The values of basal-plane product of resistivity and mean free path and Drude plasma energy below were calculated, not measured. They cover 14 elemental crystals and were obtained with PBE in FLEUR. Structure relaxation was done separately, with PBEsol.

| crystal | structure | basal-plane product of resistivity and mean free path (×10⁻¹⁶ Ω m²) | Drude plasma energy (eV) |
|---|---|---|---|
| Sc | hcp | 13.64 | 4.0 |
| Ti | hcp | 12.35 | 4.0 |
| Zr | hcp | 15.08 | 4.1 |
| Y | hcp | 14.13 | 4.1 |
| Hf | hcp | 15.01 | 4.3 |
| Lu | hcp | 13.56 | 4.4 |
| Fe | hcp | 4.70 | 7.0 |
| Re | hcp | 6.87 | 7.7 |
| Os | hcp | 6.37 | 8.6 |
| Ru | hcp | 5.10 | 8.9 |
| Ag | hcp | 8.02 | 9.1 |
| Zn | hcp | 10.30 | 9.2 |
| In | I4/mmm | 6.65 | 10.8 |
| Al | I4/mmm | 5.10 | 12.4 |

The Drude plasma energy and the basal-plane product of resistivity and mean free path tend to move in opposite directions. Zn and Fe go against the tendency. The Drude plasma energy is higher for Zn, at 9.2 eV against 7.0 eV. Its basal-plane product of resistivity and mean free path is still larger, at 10.30 ×10⁻¹⁶ Ω m² against 4.70 ×10⁻¹⁶ Ω m².